**Effective hole mass and formation energy in a set of crystals of space group P2_1**

Below are the effective hole mass and formation energy of 14 crystals of space group P2_1. We calculated them with PBEsol, using VASP.

```
crystal     hole mass (mₑ)  formation energy (eV/atom)
Ge2PN3               0.525                      0.2060
SiGe5                0.256                      0.1192
Zn3MoN4              0.761                     -0.1536
Zn3WN4               0.957                     -0.1798
Co2SbAsSe2           0.419                     -0.3893
Cd2SiGeN4            1.108                     -0.3930
In4Se3S              0.254                     -0.4810
GaInSeS              0.426                     -0.5017
Zn2SiGeN4            0.780                     -0.6310
AlInBN3              0.945                     -0.7953
Cd3Te3O10            2.650                     -1.1275
SiGeSn2O8            1.508                     -1.9664
ZrNbNO3              1.805                     -2.6906
La2YAlO6             1.808                     -3.4828
```

Here formation energy and effective hole mass mostly move in opposite directions. A higher formation energy usually comes with a smaller effective hole mass. Ge2PN3 and In4Se3S break the pattern. With 0.2060 eV/atom against -0.4810 eV/atom, Ge2PN3 has the higher formation energy. Its effective hole mass of 0.525 mₑ is larger than the 0.254 mₑ of In4Se3S. Likewise, compare Zn3WN4 with GaInSeS. With -0.1798 eV/atom, Zn3WN4 has the higher formation energy, while GaInSeS has -0.5017 eV/atom. Still, the effective hole mass of Zn3WN4 is larger: 0.957 mₑ, whereas GaInSeS has 0.426 mₑ. The highest formation energy belongs to Ge2PN3, with 0.2060 eV/atom. The lowest formation energy belongs to La2YAlO6, with -3.4828 eV/atom. Split the table in two. The 4 crystals that contain oxygen have a mean formation energy of -2.3168 eV/atom. The others have a mean of -0.3200 eV/atom.